Results for crystals of the CsCl type: density and mean nearest-neighbour distance

The table below lists the density and mean nearest-neighbour distance of 9 crystals of the CsCl type, calculated with PBE+D3 in GPAW. The column for mean atomic mass is computed from the formula of each crystal and is independent of the method used.

| crystal | density (g/cm³) | mean atomic mass (u) | mean nearest-neighbour distance (Å) |
|---|---|---|---|
| CsBr | 4.17 | 106.41 | 3.803 |
| BaHg | 7.85 | 168.96 | 3.594 |
| SrHg | 7.74 | 144.11 | 3.424 |
| CaHg | 7.55 | 120.33 | 3.252 |
| LuHg | 13.15 | 187.78 | 3.135 |
| LiPb | 8.16 | 107.07 | 3.047 |
| CdAg | 9.65 | 110.14 | 2.909 |
| LiHg | 9.76 | 103.77 | 2.842 |
| ZnAg | 9.19 | 86.62 | 2.729 |

Crystals with a higher density tend to have a smaller mean nearest-neighbour distance, although the relation is not strict. The tendency does not hold for LuHg and ZnAg: with 13.15 g/cm³ the density of LuHg is higher than the 9.19 g/cm³ of ZnAg, while the mean nearest-neighbour distance of LuHg, 3.135 Å, is larger than that of ZnAg, 2.729 Å. The comparison of BaHg with CaHg gives a further counterexample. Here BaHg has the higher density (7.85 g/cm³ versus 7.55 g/cm³), and its mean nearest-neighbour distance, at 3.594 Å, is nevertheless larger than the value of 3.252 Å for CaHg. The sequence CaHg 3.252 Å, SrHg 3.424 Å, BaHg 3.594 Å replaces one element by the next heavier member of its group, and the mean nearest-neighbour distance increases at every step. The largest mean nearest-neighbour distance in the table belongs to CsBr (3.803 Å), the smallest to ZnAg (2.729 Å).